Calculations with r2SCAN in GPAW 26.7.0 give the defect formation energy and maximum gap near the Fermi level of the 11 point defects in crystals that contain boron listed in the table below.

```
crystal  crystal structure                                             defect  defect formation energy (eV)  max. gap near the Fermi level (eV)
B12AsP                 R3m                 As-on-P antisite, cell of 56 atoms                           0.8                               2.772
BAsO4                  I-4                 B-on-As antisite, cell of 30 atoms                           0.8                               3.936
B6PN5                   R3                  B-on-P antisite, cell of 48 atoms                           1.9                               2.945
GaB2As3               Imm2                As-on-Ga antisite, cell of 30 atoms                           2.5                               0.267
BAs            zinc blende                 B-on-As antisite, cell of 32 atoms                           3.0                               1.219
B6P5N                   Cm          B vacancy (site 2 of 4), cell of 35 atoms                           3.5                               0.828
BPO4                   I-4                        O vacancy, cell of 29 atoms                           4.7                               7.143
B6P                   R-3m  B vacancy (next to 5 B and 1 P), cell of 27 atoms                           4.8                               0.668
B6AsP5                  Cm          P vacancy (site 4 of 5), cell of 35 atoms                           6.0                               0.347
BN                wurtzite                        N vacancy, cell of 47 atoms                           8.1                               3.532
InBO3                 R-3c                       In vacancy, cell of 39 atoms                          10.5                               3.319
```

Between the maximum gap near the Fermi level and the defect formation energy no clear relation can be seen in this table. Taking the 5 crystals that contain arsenic on their own, we find a mean defect formation energy of 2.6 eV. For the remaining crystals the mean is 5.6 eV. All defects considered here are neutral. Their energies refer to exchange of atoms with the pure elements.